Computed values of longitudinal speed of sound, transverse speed of sound and shear modulus for crystals of space group R-3m

The table below contains 11 crystals of space group R-3m, together with their longitudinal speed of sound, transverse speed of sound and shear modulus as calculated in UPET with PET-OMat-S.

```
crystal,longitudinal speed of sound (km/s),transverse speed of sound (km/s),shear modulus (GPa)
CoCu4,5.03,2.51,57
TaVC2,7.11,4.17,181
SiGe5N8,8.66,5.43,178
Y4MgScRu2,3.84,1.41,11
InAgSe2,3.47,1.57,17
Rh4SiAs,5.44,2.62,64
AlNi,6.03,3.05,53
Nb2Cr3Mo,5.86,2.52,52
CdPbSe2,3.33,1.71,22
NbWSi2,5.41,2.75,64
Y4MgScOs2,3.67,1.50,17
```

The table shows a tendency for the transverse speed of sound to be higher in crystals whose shear modulus is higher. An exception is found in Rh4SiAs and AlNi: although the shear modulus of Rh4SiAs is higher (64 GPa against 53 GPa), its transverse speed of sound is lower than that of AlNi (2.62 km/s against 3.05 km/s). Among these crystals, the shear modulus of TaVC2 is the highest, at 181 GPa. That of Y4MgScRu2 is the lowest, at 11 GPa.